### Crystals of space group Imm2: band gaps

r2SCAN calculations in VASP 6.6.1 give the band gaps of the 9 crystals of space group Imm2 listed here. The structures were relaxed beforehand with PBE. The mean atomic mass follows directly from each formula.

```json
[
  {"crystal": "SrZrAl2O6", "band gap (eV)": 4.009, "mean atomic mass (u)": 32.88},
  {"crystal": "TiSi2SnO8", "band gap (eV)": 2.276, "mean atomic mass (u)": 29.23},
  {"crystal": "ScPb2BiO6", "band gap (eV)": 1.816, "mean atomic mass (u)": 76.43},
  {"crystal": "Al6GaAs6P", "band gap (eV)": 1.741, "mean atomic mass (u)": 50.87},
  {"crystal": "LiAuPdO2", "band gap (eV)": 0.327, "mean atomic mass (u)": 68.47},
  {"crystal": "Si4Ge3Sn3", "band gap (eV)": 0.000, "mean atomic mass (u)": 68.64},
  {"crystal": "GeBi2Te2S2", "band gap (eV)": 0.000, "mean atomic mass (u)": 115.70},
  {"crystal": "La2AlPtSi2", "band gap (eV)": 0.000, "mean atomic mass (u)": 92.68},
  {"crystal": "CoNiRu", "band gap (eV)": 0.000, "mean atomic mass (u)": 72.90}
]
```

The mean atomic mass mostly falls as the band gap rises: a larger band gap tends to mean a lower mean atomic mass. Exceptions exist. For ScPb2BiO6, the band gap is 1.816 eV and the mean atomic mass 76.43 u, for LiAuPdO2 they are 0.327 eV and 68.47 u, so the band gap of ScPb2BiO6 is larger while its mean atomic mass is higher. The mean band gap is 2.107 eV among the 4 crystals that contain oxygen and 0.348 eV among the rest.